What follows are calculated lattice parameters c for 8 crystals of space group Imma that contain nitrogen. I did the calculations in the unnamed code at the PBEsol level. Keep in mind that the mean atomic mass is not a computed result. It is fixed by the composition.

| crystal | c (Å) | mean atomic mass (u) |
|---|---|---|
| LaHfNO2 | 5.7690 | 72.68 |
| ScGaN2 | 6.1504 | 35.67 |
| ScInN2 | 6.4380 | 46.95 |
| Si2GeN4 | 7.9128 | 26.40 |
| Ge2SiN4 | 8.0705 | 32.77 |
| WMoN | 8.1471 | 97.93 |
| ZrSi2N4 | 8.2035 | 29.06 |
| Ge2SnN4 | 8.5044 | 45.71 |

Ge2SnN4 comes out on top in lattice parameter c at 8.5044 Å, while LaHfNO2 sits at the bottom with 5.7690 Å. I looked for a trend between mean atomic mass and lattice parameter c, but the values look scattered.